## Effective hole mass and band gap in a set of crystals of space group Amm2 that contain oxygen

The table lists 8 crystals of space group Amm2 that contain oxygen with their effective hole mass and band gap, calculated with PBEsol in VASP. Each crystal structure had been relaxed with PBE beforehand. Calculations with PBEsol tend to give band gaps below experiment.

| crystal | hole mass (mₑ) | band gap (eV) |
|---|---|---|
| Ba3ZrSnPbO9 | 1.1 | 0.726 |
| Ba2CaTi3O9 | 1.3 | 2.209 |
| KTi2BiO6 | 1.6 | 2.501 |
| MgV2GeO8 | 1.6 | 0.736 |
| KScTi2O6 | 1.7 | 2.486 |
| MgV2SiO8 | 2.5 | 0.776 |
| MgZnSi4O10 | 3.1 | 3.568 |
| MgZr4ZnO10 | 3.2 | 4.212 |

MgZr4ZnO10 has the largest band gap in the table, 4.212 eV, and Ba3ZrSnPbO9 the smallest, 0.726 eV. Crystals with a larger effective hole mass mostly have a larger band gap as well. For MgV2SiO8 and KTi2BiO6, the effective hole mass is 2.5 mₑ and 1.6 mₑ, and the band gap is 0.776 eV and 2.501 eV. Here the crystal with the larger effective hole mass has the smaller band gap, against the tendency.